Density, net spin moment per atom and mean nearest-neighbour distance of crystals of two elements

The table below holds calculated values of density, net spin moment per atom and mean nearest-neighbour distance for 10 crystals of two elements. All of them come from rVV10 runs in the unnamed code.

| crystal | structure | density (g/cm³) | net moment per atom (μB) | mean nearest-neighbour distance (Å) |
|---|---|---|---|---|
| TiCl2 | CdI2 type | 3.3 | 0.107 | 2.496 |
| CrS2 | CdI2 type | 3.6 | 0.688 | 2.370 |
| MoSe2 | Pa-3 | 6.6 | 0.670 | 2.627 |
| NiBr2 | R-3m | 5.1 | 0.667 | 2.571 |
| ReTe2 | CdI2 type | 9.1 | 0.350 | 2.748 |
| MnI2 | C2/m | 5.1 | 0.000 | 2.910 |
| MnCl3 | P3_212 | 2.9 | 1.000 | 2.302 |
| CrSe2 | P-3m1 | 5.6 | 0.740 | 2.514 |
| VTe2 | Pa-3 | 6.4 | 0.997 | 2.831 |
| FeTe | P4/nmm | 6.8 | 0.984 | 2.597 |

- Of all entries, ReTe2 reaches the highest density (9.1 g/cm³), while MnCl3 stays at the lowest (2.9 g/cm³).
- A larger mean nearest-neighbour distance tends to go with a higher density.
- Compare MnI2 with FeTe: MnI2 has the larger mean nearest-neighbour distance (2.910 Å versus 2.597 Å) but the lower density (5.1 g/cm³ versus 6.8 g/cm³).
- The mean density is 7.4 g/cm³ for the 3 crystals that contain tellurium and 4.6 g/cm³ for all others.